### Calculated volume per atom and density of crystals of space group R3 that contain oxygen

For 13 crystals of space group R3 that contain oxygen, the volume per atom and density were calculated with PET-OMat-S using UPET 0.3.1. The results are tabulated below. Mean atomic masses were taken from the chemical formulas, not from the calculations.

| crystal | volume per atom (Å³) | mean atomic mass (u) | density (g/cm³) |
|---|---|---|---|
| Cr2BiAsO6 | 12.62 | 48 | 6.37 |
| Li2TaAsO6 | 9.85 | 37 | 6.17 |
| Li2GeTeO6 | 9.78 | 31 | 5.27 |
| WGe3Pb3O12 | 18.12 | 64 | 5.86 |
| SrScMnFeO6 | 11.46 | 34 | 4.92 |
| Pt3TeO6 | 13.61 | 81 | 9.87 |
| FeRuSb2O6 | 13.29 | 50 | 6.20 |
| ScGa2InO6 | 11.32 | 40 | 5.80 |
| AlGaO3 | 9.94 | 29 | 4.84 |
| YSc3O6 | 12.58 | 32 | 4.22 |
| AlFeBiAsO6 | 12.66 | 46 | 6.07 |
| MnCoRu2O6 | 10.84 | 41 | 6.31 |
| ZrTi2MnO6 | 11.52 | 34 | 4.87 |

Pt3TeO6 had the highest density, at 9.87 g/cm³, and YSc3O6 the lowest, at 4.22 g/cm³. Where the density was higher, the mean atomic mass was usually higher too. Against this, MnCoRu2O6 had a higher density than WGe3Pb3O12 (6.31 g/cm³ and 5.86 g/cm³), while its mean atomic mass was lower (41 u and 64 u). WGe3Pb3O12 was less dense than MnCoRu2O6 even though its atoms were heavier. The reason was that they took up more room, with a volume per atom of 18.12 Å³ against 10.84 Å³. Density is the mean atomic mass divided by the volume per atom, so the extra room more than offset the heavier atoms. For WGe3Pb3O12 the density was 5.86 g/cm³ and the mean atomic mass 64 u. For ScGa2InO6 the density was close, at 5.80 g/cm³, but the mean atomic mass was 40 u. For the 3 entries that contain scandium, the mean density came to 4.98 g/cm³. For the others it came to 6.18 g/cm³.